A table of formation energy and mean nearest-neighbour distance for crystals that contain copper

Using r2SCAN in the unnamed plane-wave code, we calculated the formation energy and mean nearest-neighbour distance of 10 crystals that contain copper, and the results are listed below. For mean atomic mass, the formula is all that is needed, so this column is not a calculated property.

| crystal | mean atomic mass (u) | formation energy (eV/atom) | mean nearest-neighbour distance (Å) |
|---|---|---|---|
| AlInCu2O4 (C2/m) | 41.61 | −1.75 | 1.89 |
| Cu2PtO4 (I4_1/a) | 55.17 | −0.55 | 1.88 |
| Zn4Cu4AsP3 (P-43m) | 56.96 | −0.11 | 2.44 |
| In3Cu5O4 (C2/m) | 60.52 | −0.47 | 1.98 |
| Cu3Se2S (Cmcm) | 63.44 | −0.25 | 2.30 |
| SrZn4Cu (Cmmm) | 68.78 | −0.20 | 2.67 |
| TaNb5Co4Cu2 (I4/mmm) | 84.03 | 0.06 | 2.66 |
| CuRhMo2 (P4mm) | 89.59 | 0.13 | 2.62 |
| CuI (zinc blende) | 95.22 | −0.31 | 2.61 |
| InCuAu2 (I4/mmm) | 143.08 | −0.10 | 2.84 |

On the whole, mean nearest-neighbour distance and mean atomic mass go together here: where the mean nearest-neighbour distance is larger, the mean atomic mass is usually higher too. Exceptions exist. For SrZn4Cu, the mean nearest-neighbour distance is 2.67 Å and the mean atomic mass 68.78 u, for CuI they are 2.61 Å and 95.22 u, so the mean nearest-neighbour distance of SrZn4Cu is larger while its mean atomic mass is lower. The table spans mean nearest-neighbour distance values from 1.88 Å for Cu2PtO4 up to 2.84 Å for InCuAu2.

These calculations do not tell us whether all of these crystals can actually be made, and some of them exist only on paper.